# Crystals of three elements and their net spin moment per atom, density of states near the Fermi level and degree of spin polarisation near the Fermi level

The net spin moment per atom, density of states near the Fermi level and degree of spin polarisation near the Fermi level of 10 crystals of three elements were computed with vdW-DF-cx in VASP. The table collects the results. Before these calculations, the structures were relaxed with PBEsol. The mean atomic mass needs no calculation. It follows from the formula.

| crystal | mean atomic mass (u) | net moment per atom (μB) | DOS within 0.2 eV of the Fermi level (states/eV per atom) | degree of spin polarisation (%) |
|---|---|---|---|---|
| NbMnPb (P-62m) | 118 | 0.94 | 0.82 | 17.2 |
| InCo4Bi (P-6m2) | 93 | 0.56 | 1.70 | 58.2 |
| CeAlSn (I4_1md) | 95 | 0.34 | 2.32 | 83.5 |
| CrPbO4 (Cmmm) | 54 | 0.33 | 0.41 | 97.6 |
| CaCo2As2 (I4/mmm) | 62 | 0.24 | 0.58 | 23.0 |
| NbMnGe (P-62m) | 73 | 0.24 | 0.68 | 31.9 |
| NbMnSi (P-62m) | 59 | 0.21 | 0.69 | 40.6 |
| MnCoGe2 (C2/m) | 65 | 0.18 | 0.67 | 35.1 |
| CoRuSi2 (P2_1) | 54 | 0.18 | 0.61 | 11.9 |
| HfVO4 (R-3m) | 49 | 0.17 | 0.50 | 100.0 |

The mean atomic mass and the net spin moment per atom tend to rise together. The tendency does not hold for MnCoGe2 and CrPbO4. Although the mean atomic mass of MnCoGe2 is higher (65 u against 54 u), its net spin moment per atom is smaller (0.18 μB against 0.33 μB). The net spin moment per atom is largest for NbMnPb and smallest for HfVO4.